Density, minimum direct gap, effective electron mass and volume per atom for a set of crystals of space group Amm2

Calculations with LDA in CP2K 2026.2 were performed for 9 crystals of space group Amm2, and the resulting density, minimum direct gap, effective electron mass and volume per atom are collected in the table below.

```
crystal    density (g/cm³)  minimum direct gap (eV)  electron mass (mₑ)  volume per atom (Å³)
PbZrO3                8.17                      2.8                0.33                  14.1
Y3BiSe2O4             6.84                      2.0                0.96                  16.9
KYSn2O6               6.04                      2.3                0.23                  12.7
InBN2                 5.66                      0.7                0.28                  11.3
SnSiO3                5.18                      2.2                0.54                  12.5
Ga8As5P3              5.01                      0.9                0.05                  21.2
InB5P3N3              3.25                      0.3                0.10                  12.9
GaB5P3N3              2.85                      0.4                0.14                  12.6
AlB5P3N3              2.43                      0.4                0.16                  12.3
```

The smallest effective electron mass is obtained for Ga8As5P3, with 0.05 mₑ, and the largest for Y3BiSe2O4, with 0.96 mₑ. Crystals with a larger effective electron mass mostly have a higher density as well. This does not hold for AlB5P3N3 and Ga8As5P3. The effective electron mass of AlB5P3N3 is larger (0.16 mₑ against 0.05 mₑ), but its density is lower (2.43 g/cm³ against 5.01 g/cm³). The mean effective electron mass is 0.52 mₑ among the 4 crystals that contain oxygen and 0.15 mₑ among those that do not. Along AlB5P3N3 0.16 mₑ, GaB5P3N3 0.14 mₑ, InB5P3N3 0.10 mₑ, where only one element moves down its group, each step is accompanied by a fall in the effective electron mass. Some of the crystals considered here exist only on paper, and calculations of this kind give no indication of whether all of them can be made.